The table lists the mean nearest-neighbour distance and density of states near the Fermi level of 10 films that contain nickel, calculated with r2SCAN in VASP.

```
crystal	crystal structure	film	mean nearest-neighbour distance (Å)	DOS within 0.2 eV of the Fermi level (states/eV per atom)
CoNiSi2(010)	Pmc2_1	11.5 Å	2.2352	0.428
CoNi3Si4(010)	Pmc2_1	11.3 Å	2.2431	0.351
CoNiSiGe(010)	Pmc2_1	11.6 Å	2.2631	0.326
CoNiSi4(100)	Pmmn	3.8 Å	2.2770	0.385
CoNiSi3Ge(11-20)	R3m	7.6 Å	2.3187	0.406
Al2CoNi(100)	P2_1	4.6 Å	2.3457	0.754
Ni2BiAs(11-20)	P-6m2	3.8 Å	2.3632	0.561
HfNi2Sb(10-10)	P6_3/mmc	3.6 Å	2.4278	1.025
NiRu2Si2Ge(110)	P4/mmm	6.3 Å	2.4441	0.459
Zr2Ni(101)	I4/mcm	6.0 Å	2.5952	1.099
```

A larger mean nearest-neighbour distance generally goes with a higher density of states near the Fermi level, although not in every case. The tendency does not hold for CoNiSiGe(010) and CoNiSi2(010). Although CoNiSiGe(010) has a larger mean nearest-neighbour distance, 2.2631 Å compared with 2.2352 Å, its density of states near the Fermi level of 0.326 states/eV per atom is lower than the 0.428 states/eV per atom of CoNiSi2(010). Across the table, the density of states near the Fermi level spans from 0.326 states/eV per atom for CoNiSiGe(010) up to 1.099 states/eV per atom for Zr2Ni(101).